Crystals of space group Cmmm: density and mean nearest-neighbour distance

Here are density and mean nearest-neighbour distance for 8 crystals of space group Cmmm. None of these are measured. They were calculated with PBEsol in the unnamed plane-wave code.

\begin{tabular}{lrr}
\hline
crystal & density (g/cm³) & mean nearest-neighbour distance (Å) \\
\hline
TiNbO4 & 5.148 & 1.98 \\
Fe2SeO & 6.509 & 2.10 \\
ZrTa3C4 & 12.511 & 2.23 \\
Ba2CaZr3O9 & 5.661 & 2.23 \\
Fe7Pt & 10.264 & 2.46 \\
RbKAl2Cl8 & 2.468 & 2.51 \\
Ti2SiGe & 5.493 & 2.59 \\
Hg2SnPb & 11.620 & 3.16 \\
\hline
\end{tabular}

Knowing the density of a crystal here does not help to guess its mean nearest-neighbour distance. The mean nearest-neighbour distance ranges from 1.98 Å for TiNbO4 to 3.16 Å for Hg2SnPb.